For 7 crystals of four elements, the volume per atom and density were calculated with MACE-MPA-0 in MACE, and the results are collected in the following table.

| crystal | volume per atom (Å³) | density (g/cm³) |
|---|---|---|
| KBa4Sb3O (I4/mcm) | 36.426 | 4.912 |
| La2TiFeO6 (P4/mmm) | 12.358 | 6.417 |
| Sc2MnS4Cl2 (I4/mmm) | 29.398 | 2.159 |
| AlBSbP (R3m) | 19.964 | 3.962 |
| SrCaAsH (Pmmm) | 24.065 | 3.513 |
| VCoNi3Pd3 (P-4m2) | 12.981 | 9.678 |
| TiAl2Bi3O9 (P4/mmm) | 11.481 | 8.415 |

The highest density in the table is found for VCoNi3Pd3 (9.678 g/cm³), and the lowest density for Sc2MnS4Cl2 (2.159 g/cm³). The density tends to be lower where the volume per atom is larger. An exception is provided by KBa4Sb3O and SrCaAsH. The volume per atom is larger for KBa4Sb3O, at 36.426 Å³ compared with 24.065 Å³, yet the density of KBa4Sb3O is higher, at 4.912 g/cm³ compared with 3.513 g/cm³. Since density is the mean atomic mass divided by the volume per atom, the larger volume per atom of KBa4Sb3O is outweighed by its heavier atoms. The mean atomic mass is 108 u for KBa4Sb3O and 51 u for SrCaAsH, and this difference accounts for the higher density of KBa4Sb3O.